Calculated minimum direct gap, mean nearest-neighbour distance and ionisation energy of films that contain arsenic

The calculations used PBEsol as implemented in the unnamed code. They were carried out for 10 films that contain arsenic. The table gives the resulting minimum direct gap, mean nearest-neighbour distance and ionisation energy.

```json
[
  {"crystal": "Ga3As2P(11-20)", "crystal structure": "P3m1", "film": "3.9 Å", "minimum direct gap (eV)": 1.808, "mean nearest-neighbour distance (Å)": 2.3462, "ionisation energy (eV)": 5.338},
  {"crystal": "AlAs(10-10)", "crystal structure": "wurtzite", "film": "13.9 Å", "minimum direct gap (eV)": 1.574, "mean nearest-neighbour distance (Å)": 2.4285, "ionisation energy (eV)": 5.361},
  {"crystal": "CuSiAsS(11-20)", "crystal structure": "R3m", "film": "3.8 Å", "minimum direct gap (eV)": 1.221, "mean nearest-neighbour distance (Å)": 2.1791, "ionisation energy (eV)": 5.336},
  {"crystal": "Ga3SbAsP(11-20)", "crystal structure": "P3m1", "film": "8.1 Å", "minimum direct gap (eV)": 1.206, "mean nearest-neighbour distance (Å)": 2.4231, "ionisation energy (eV)": 4.881},
  {"crystal": "Al4As3N(10-10)", "crystal structure": "–", "film": "14 Å, N at the surface", "minimum direct gap (eV)": 0.911, "mean nearest-neighbour distance (Å)": 2.2521, "ionisation energy (eV)": 4.836},
  {"crystal": "GaIn4Sb3As2(010)", "crystal structure": "Cm", "film": "8.9 Å", "minimum direct gap (eV)": 0.842, "mean nearest-neighbour distance (Å)": 2.6356, "ionisation energy (eV)": 4.685},
  {"crystal": "GaIn3As4(010)", "crystal structure": "Cm", "film": "6.3 Å", "minimum direct gap (eV)": 0.720, "mean nearest-neighbour distance (Å)": 2.5424, "ionisation energy (eV)": 4.942},
  {"crystal": "Ga5SbAs2P2(100)", "crystal structure": "Imm2", "film": "8.0 Å", "minimum direct gap (eV)": 0.708, "mean nearest-neighbour distance (Å)": 2.4074, "ionisation energy (eV)": 4.677},
  {"crystal": "InAs(110)", "crystal structure": "–", "film": "11 Å, As at the surface", "minimum direct gap (eV)": 0.635, "mean nearest-neighbour distance (Å)": 2.6220, "ionisation energy (eV)": 4.866},
  {"crystal": "Ga2AsN(11-20)", "crystal structure": "P3m1", "film": "9.0 Å", "minimum direct gap (eV)": 0.243, "mean nearest-neighbour distance (Å)": 2.0936, "ionisation energy (eV)": 4.703}
]
```

AlAs(10-10) has the highest ionisation energy of the table, 5.361 eV. Ga5SbAs2P2(100) has the lowest, 4.677 eV. The ionisation energy and the minimum direct gap tend to rise together. This holds for most, though not necessarily all, entries. An exception appears with InAs(110) and GaIn4Sb3As2(010). With 4.866 eV, InAs(110) has the higher ionisation energy, while GaIn4Sb3As2(010) has 4.685 eV. The minimum direct gap of InAs(110), 0.635 eV, is smaller than the 0.842 eV of GaIn4Sb3As2(010).